Each row gives one of 12 point defects in crystals that contain molybdenum, with the defect formation energy and outward shift of the neighbours calculated with PBE+D3(BJ) in VASP.

| crystal | crystal structure | defect | defect formation energy (eV) | mean outward shift of neighbours (Å) |
|---|---|---|---|---|
| TiMoSeS3 | P3m1 | Se vacancy, cell of 23 atoms | 1.35 | 0.218 |
| Mo2TeSe3 | Pmn2_1 | Se-on-Mo antisite (next to 6 Se), cell of 24 atoms | 4.97 | 0.200 |
| Mo4Se3S5 | Pm | Se-on-S antisite (site 4 of 5), cell of 24 atoms | 0.48 | 0.026 |
| TiWMo2Se8 | P-6m2 | Ti-on-Mo antisite, cell of 36 atoms | -0.41 | 0.008 |
| NbWMo2S8 | Pmm2 | W-on-Mo antisite (site 2 of 2), cell of 24 atoms | 0.16 | 0.001 |
| Mo2Se3S | P-6m2 | Se vacancy (site 2 of 3), cell of 35 atoms | 2.93 | -0.029 |
| WMo3S8 | Pmm2 | S vacancy (site 4 of 4), cell of 23 atoms | 3.32 | -0.031 |
| NbMo2Se3S3 | P3m1 | Mo-on-Nb antisite, cell of 36 atoms | 0.41 | -0.034 |
| WMo3Se5S3 | P3m1 | S-on-Se antisite (site 5 of 5), cell of 36 atoms | -0.52 | -0.035 |
| WMoTe2S2 | P-6m2 | Te vacancy, −0.75% biaxial strain in the (0001) plane, cell of 23 atoms | 1.84 | -0.090 |
| ZrMoS4 | P-6m2 | Mo-on-Zr antisite, cell of 24 atoms | 1.71 | -0.113 |
| ReMoSn2S8 | P3m1 | Sn vacancy (site 1 of 2), cell of 35 atoms | 3.46 | -0.171 |

Across these crystals, the defect formation energy gives no clear guide to the outward shift of the neighbours. At 0.218 Å, the outward shift of the neighbours of the Se vacancy in TiMoSeS3 is the largest in the table. That of the Sn vacancy in ReMoSn2S8, at -0.171 Å, is the smallest. Averaged over the 7 crystals that contain selenium, the outward shift of the neighbours is 0.051 Å, against -0.081 Å for the rest.